This table gives surface energy and density of states near the Fermi level for 10 films with (010) faces that contain silicon. The values are not measured. They were calculated with PBE, using GPAW.

```
crystal	crystal structure	film	surface energy (J/m²)	DOS within 0.2 eV of the Fermi level (states/eV per atom)
Si2C(010)	C222_1	3.7 Å	0.939	0.4
CoCuSiGe(010)	Pmn2_1	16.9 Å	1.372	0.5
ScNbSi4(010)	Amm2	7.3 Å	1.704	0.6
NiPtSi2(010)	Pmn2_1	16.2 Å	1.742	0.4
HfTiSi2(010)	P2_1/m	3.7 Å	1.877	0.7
Nb3WSi8(010)	Immm	4.1 Å	1.999	1.0
PtIrSi2(010)	Pmc2_1	18.2 Å	2.042	0.2
WMoSi4(010)	Cmmm	15.8 Å	2.398	0.3
HfPtSi2(010)	Pmc2_1	13.6 Å	2.410	0.6
CoNiSi2(010)	Pmc2_1	17.5 Å	2.924	0.4
```

Among these crystals, the surface energy ranges from 0.939 J/m² for Si2C(010) to 2.924 J/m² for CoNiSi2(010). In this table, the density of states near the Fermi level and the surface energy show no clear relation.